Crystals of space group P3m1: calculated mean nearest-neighbour distance, formation energy and density

Listed below are the calculated mean nearest-neighbour distance, formation energy and density of 16 crystals of space group P3m1. The calculations were done with MACE-MPA-0+D3(BJ) in MACE. The mean atomic mass is given for reference. It depends only on the formula and was not computed.

```
crystal,mean nearest-neighbour distance (Å),formation energy (eV/atom),density (g/cm³),mean atomic mass (u)
Zn3Hg3Te5O,2.5830,-0.176,6.87,120.99
ScGaIn2Sb4,2.7596,-0.117,5.20,103.92
In8Te3Se3S2,2.6980,-0.417,5.31,100.15
In4Se3S,2.6294,-0.524,5.13,91.03
In2SeS,2.5971,-0.549,4.92,85.17
Ga4Se3S,2.4285,-0.627,4.70,68.48
SiGe7,2.4344,0.010,4.96,67.06
MgZnPI,2.4308,-0.507,3.89,61.89
Al5Ga3As8,2.4575,-0.384,4.27,58.97
Al8Te2Se3S3,2.4489,-0.615,3.35,50.26
Al4Se3S,2.4107,-0.712,3.30,47.11
MgZn2S3,2.3461,-1.069,3.40,41.87
HfTiSi2C4,1.9376,0.011,5.58,41.32
Mg2ZnCdO4,1.9960,-2.077,4.64,36.30
Al2InN3,1.9178,-0.956,4.87,35.13
Mg3BeO4,1.8438,-2.726,2.81,18.24
```

- Looking down the table, one sees that the density mostly follows the formation energy: crystals with a higher formation energy usually have a higher density.
- A comparison of MgZnPI with Al2InN3 runs against this tendency: MgZnPI has a higher formation energy (-0.507 eV/atom against -0.956 eV/atom), and yet its density, 3.89 g/cm³, is lower than the 4.87 g/cm³ of Al2InN3.
- The formation energy ranges from -2.726 eV/atom for Mg3BeO4 to 0.011 eV/atom for HfTiSi2C4.